# Band gaps of crystals that contain oxygen

For 11 crystals that contain oxygen, the band gaps were calculated with VASP at the r2SCAN level and are given in the table. The geometries were taken from earlier relaxations with PBEsol. Unlike the other columns, the mean atomic mass is not calculated but taken from the formula.

| crystal | structure | band gap (eV) | mean atomic mass (u) |
|---|---|---|---|
| CaZrAl2O6 | P4/mmm | 2.18 | 28.1 |
| TiSiSb2O | Cm | 0.00 | 67.1 |
| TiSiO4 | I4_1md | 2.07 | 23.3 |
| LaFeRu2O6 | R3 | 0.00 | 49.3 |
| RbKTa2O6 | C2/m | 4.11 | 58.2 |
| CdTiO3 | Pnma | 2.63 | 41.7 |
| FeNiW2O8 | P2 | 0.00 | 50.9 |
| Y3TaO7 | Cmme | 2.47 | 50.9 |
| Ba2HgPdO4 | P4/mmm | 0.00 | 80.7 |
| TiSnPb2O6 | I4mm | 2.92 | 67.7 |
| CaTiO3 | Pnma | 2.89 | 27.2 |

A clear trend of the band gap with the mean atomic mass is not found for these crystals. TiSiSb2O and TiSnPb2O6 have nearly the same mean atomic mass (67.1 u and 67.7 u) but clearly different band gaps (0.00 eV and 2.92 eV).

It should be kept in mind that these calculations do not establish whether each crystal can be made, and some are known only on paper.